## Calculated density and band gap for a set of crystals of space group Pc

The table lists density and band gap for 13 crystals of space group Pc, calculated at the r2SCAN level with the unnamed plane-wave code. Mean atomic masses derive from the chemical formulas, not from the calculations.

```
crystal       density (g/cm³)  band gap (eV)  mean atomic mass (u)
TaSbP4O10               4.169            2.1                  36.7
WMoO4                   8.628            0.0                  57.3
AlGaGeO5                4.394            3.8                  31.2
Ga2CuAgTe3Se            5.794            0.0                  96.6
TaAlO4                  7.734            3.8                  45.3
ZrWO4                   8.490            0.0                  56.5
ZrHfS4                  5.507            1.3                  66.3
TaBiP4O10               4.738            1.7                  42.1
Mg2SiSnN4               4.277            2.7                  31.4
TaAsP4O10               3.899            2.2                  33.7
Mg2GeSnN4               4.793            2.3                  37.0
SnSiO4                  3.544            3.5                  35.1
ZrTiO4                  5.129            3.3                  33.8
```

The band gap drops monotonically down the group (TaAsP4O10 2.2 eV, TaSbP4O10 2.1 eV, TaBiP4O10 1.7 eV). Crystals with a higher mean atomic mass mostly have a smaller band gap. Compared with TaAsP4O10, TaAlO4 has a higher mean atomic mass, 45.3 u against 33.7 u, but a larger band gap, 3.8 eV against 2.2 eV.